### Mean nearest-neighbour distance and Fermi velocity for a set of crystals with the Heusler structure

This table holds calculated values of the mean nearest-neighbour distance and Fermi velocity for 14 crystals with the Heusler structure. All calculations used rev-vdW-DF2 and were run in CP2K.

```
crystal	mean nearest-neighbour distance (Å)	mean Fermi velocity (×10⁵ m/s)
CuAu2Sn	2.883	8.83
LiMgPd2	2.677	10.75
Ti2PtMo	2.710	3.39
Zr2ZnPd	2.896	2.75
LiPd2Ge	2.637	6.91
CuHg2Sn	3.080	11.45
CuAg2Sn	2.872	11.41
Ni2SiGe	2.529	6.16
CuRh2Sn	2.702	4.92
Ru2SiGe	2.592	8.42
LiPd2Sn	2.764	8.28
ScPd2Sn	2.855	4.85
LiPt2Ge	2.639	5.34
Lu2TlAg	3.141	2.78
```

No clear tendency links the Fermi velocity to the mean nearest-neighbour distance in this table. The mean nearest-neighbour distance ranges from 2.529 Å for Ni2SiGe to 3.141 Å for Lu2TlAg.